For 16 crystals that contain indium, the band gaps were calculated at the G0W0@PBE level in VASP 6.6.1. The results are tabulated below. All calculations used structures previously relaxed at the PBE+D3(BJ) level. The mean atomic mass was not a result of the calculations. It followed from the chemical formula.

<table>
<tr><th>crystal</th><th>structure</th><th>band gap (eV)</th><th>mean atomic mass (u)</th></tr>
<tr><td>GaInSeS</td><td>P-6m2</td><td>1.39</td><td>73.89</td></tr>
<tr><td>AlInO3</td><td>R3m</td><td>1.69</td><td>37.96</td></tr>
<tr><td>AlInS3</td><td>Cm</td><td>1.95</td><td>47.60</td></tr>
<tr><td>LiInBr4</td><td>Cmmm</td><td>3.14</td><td>73.56</td></tr>
<tr><td>GaInSe2</td><td>R3m</td><td>1.11</td><td>85.62</td></tr>
<tr><td>AlGaIn2Te4</td><td>P3m1</td><td>0.86</td><td>104.59</td></tr>
<tr><td>In2BrClO2</td><td>Pmm2</td><td>3.63</td><td>62.83</td></tr>
<tr><td>Ga3InSe2S2</td><td>P3m1</td><td>1.83</td><td>68.26</td></tr>
<tr><td>Ga3InTeSe3</td><td>P3m1</td><td>1.05</td><td>86.06</td></tr>
<tr><td>InS</td><td>P-6m2</td><td>1.39</td><td>73.44</td></tr>
<tr><td>In2TeSe</td><td>R3m</td><td>0.15</td><td>109.05</td></tr>
<tr><td>GaInS2</td><td>P-3m1</td><td>1.93</td><td>62.17</td></tr>
<tr><td>GaInTe2</td><td>P-6m2</td><td>0.78</td><td>109.94</td></tr>
<tr><td>Ga3InTe4</td><td>P3m1</td><td>0.73</td><td>104.30</td></tr>
<tr><td>InTe</td><td>P-6m2</td><td>0.70</td><td>121.21</td></tr>
<tr><td>In4Se3S</td><td>Pm</td><td>0.98</td><td>91.03</td></tr>
</table>

Crystals with a higher mean atomic mass generally had a smaller band gap. LiInBr4 and AlInO3 went against this trend. LiInBr4 had the higher mean atomic mass of the two (73.56 u against 37.96 u), yet its band gap was larger: 3.14 eV against 1.69 eV. Averaged over the 6 crystals that contain tellurium, the band gap was 0.71 eV. For the rest it was 1.90 eV. GaInSeS and LiInBr4 had nearly the same mean atomic mass (73.89 u and 73.56 u) but clearly different band gap: 1.39 eV against 3.14 eV. The largest band gap in the table belonged to In2BrClO2, at 3.63 eV, and the smallest to In2TeSe, at 0.15 eV.